**Calculated Fermi velocity, maximum atomic spin moment and density of states near the Fermi level for crystals of space group I4/mmm**

For 8 crystals of space group I4/mmm, we calculated the Fermi velocity, maximum atomic spin moment and density of states near the Fermi level with PBE, running VASP 6.6.1. Here is what came out. The crystal structures were relaxed beforehand with PBEsol.

| crystal | mean Fermi velocity (×10⁵ m/s) | max. spin moment of an atom (μB) | DOS within 0.2 eV of the Fermi level (states/eV per atom) |
|---|---|---|---|
| Mn3Zn | 3.02 | 2.4 | 0.9 |
| Ni2Cu | 2.31 | 0.5 | 1.4 |
| MnGaNi2 | 4.62 | 3.2 | 0.4 |
| Co2NiCu | 2.67 | 1.6 | 1.1 |
| Mn3Al | 2.57 | 2.5 | 1.0 |
| MnAu2 | 8.07 | 3.8 | 0.3 |
| FeNi2 | 3.67 | 2.6 | 0.8 |
| Mn3Ga | 2.90 | 2.6 | 0.8 |

None of the other crystals reaches the maximum atomic spin moment of MnAu2, which is 3.8 μB, and none goes below that of Ni2Cu, which is 0.5 μB. As a rough rule here, the higher the density of states near the Fermi level, the smaller the maximum atomic spin moment. Mn3Al and Mn3Zn go against this. The density of states near the Fermi level of Mn3Al is higher (1.0 states/eV per atom versus 0.9 states/eV per atom), but its maximum atomic spin moment, 2.5 μB, is larger than the 2.4 μB of Mn3Zn. For the 5 crystals that contain manganese, the maximum atomic spin moment comes to 2.9 μB on average, against 1.6 μB for the remaining ones.